# Minimum direct gap and effective electron mass of crystals that contain nitrogen

For 8 crystals that contain nitrogen, the minimum direct gap and effective electron mass were calculated with PBE using SIESTA 5.4.2, and the results are collected in the table below. The crystal structures had been relaxed with PBEsol before these calculations were carried out. The mean atomic mass needs no calculation, since it follows from the formula alone.

```
crystal          minimum direct gap (eV)  mean atomic mass (u)  electron mass (mₑ)
Hf3N4 (Fd-3m)                      1.020                 84.50                0.25
YGaIn2N4 (I-4)                     1.410                 55.54                0.24
Sc3InN4 (C2/m)                     1.440                 38.21                0.47
YSc2Ga2N5 (R3m)                    1.443                 38.83                0.41
ScInN2 (P3m1)                      1.591                 46.95                0.21
Si5CN8 (I-4)                       2.516                 18.89                0.55
RbScH8N4 (P4/n)                    3.201                 13.89                0.47
Si3N4 (Fd-3m)                      3.362                 20.04                0.38
```

There is a general tendency for the mean atomic mass to fall as the minimum direct gap rises: a larger minimum direct gap mostly goes with a lower mean atomic mass. ScInN2 and Sc3InN4 go against this tendency. The minimum direct gap is larger for ScInN2 (1.591 eV) than for Sc3InN4 (1.440 eV), whereas the mean atomic mass of ScInN2, 46.95 u, is higher than that of Sc3InN4, 38.21 u. At the top of the range for minimum direct gap is Si3N4, with 3.362 eV. At the bottom is Hf3N4, with 1.020 eV. Averaged over the 3 crystals that contain indium, the minimum direct gap is 1.480 eV. The remaining crystals average 2.308 eV.